Runs with PBE in VASP 6.6.1 give the density of states near the Fermi level, formation energy, mean nearest-neighbour distance and density of 17 crystals of space group P3m1 shown below.

| crystal | DOS within 0.2 eV of the Fermi level (states/eV per atom) | formation energy (eV/atom) | mean nearest-neighbour distance (Å) | density (g/cm³) |
|---|---|---|---|---|
| InNiAu2Sn | 0.43 | -0.027 | 2.7485 | 11.0 |
| HfTa2CN2 | 0.38 | -1.035 | 2.2211 | 14.3 |
| Al4Bi2SbP | 0.05 | -0.074 | 2.6097 | 4.9 |
| GaInAs2N4 | 0.13 | 0.434 | 2.0181 | 5.7 |
| NiPt | 1.54 | -0.021 | 2.5716 | 15.5 |
| Cd2SbCl | 0.20 | -0.338 | 2.8022 | 4.6 |
| NiPtRuSi6 | 0.26 | -0.369 | 2.4006 | 6.4 |
| AlSbAsP | 0.18 | -0.039 | 2.4982 | 3.8 |
| NiCuSe2 | 0.99 | -0.140 | 2.3355 | 5.9 |
| HfTiCrN3 | 0.40 | -1.288 | 2.1348 | 8.8 |
| NiPt4Ge5 | 0.45 | -0.323 | 2.5075 | 11.3 |
| TaCrCo | 0.88 | 0.183 | 2.5888 | 11.6 |
| HgSiBiN | 0.17 | 0.484 | 2.1400 | 7.9 |
| In2CO | 0.20 | -0.083 | 2.2124 | 6.3 |
| Fe3Co7 | 1.10 | 0.060 | 2.4738 | 8.7 |
| GaCuS2 | 0.15 | -0.482 | 2.2708 | 4.2 |
| In2Au2Bi | 0.42 | -0.124 | 2.8849 | 10.8 |

Crystals with a higher density of states near the Fermi level tend to have a higher density as well. Compare NiCuSe2 with HfTa2CN2: the density of states near the Fermi level of NiCuSe2 is higher at 0.99 states/eV per atom (against 0.38 states/eV per atom), but its density of 5.9 g/cm³ is lower than the 14.3 g/cm³ of HfTa2CN2. The 3 crystals that contain antimony have a mean density of states near the Fermi level of 0.14 states/eV per atom, the rest 0.54 states/eV per atom. The highest density of states near the Fermi level belongs to NiPt (1.54 states/eV per atom), the lowest to Al4Bi2SbP (0.05 states/eV per atom).